# Computed density and bulk modulus of crystals of space group P-6m2

For 13 crystals of space group P-6m2, the density and bulk modulus were computed with PET-OMAD-S+D3(BJ) in UPET 0.3.1. The table shows them.

| crystal | density (g/cm³) | bulk modulus (GPa) |
|---|---|---|
| WMoSe2S2 | 7.946 | 79.2 |
| GaBAsN | 4.593 | 80.8 |
| AlGa3B4P4N4 | 3.415 | 108.0 |
| NaTaSeS | 7.376 | 83.3 |
| W3MoO8 | 9.476 | 102.2 |
| WMo3S8 | 6.168 | 81.5 |
| WMo3O8 | 7.413 | 100.1 |
| Al2SeS | 3.136 | 38.4 |
| WMoTe2S2 | 8.575 | 77.6 |
| AlBAsN | 3.571 | 84.5 |
| Sc5AlN6 | 3.757 | 175.7 |
| AlB5P6 | 2.248 | 69.6 |
| NaVSeS | 4.689 | 79.7 |

Sc5AlN6 has the highest bulk modulus in the table (175.7 GPa). The lowest bulk modulus belongs to Al2SeS (38.4 GPa). Sorting by density does not sort the bulk modulus in any recognizable way. Averaged over the 4 crystals that contain nitrogen, the bulk modulus is 112.2 GPa, against 79.1 GPa for the rest.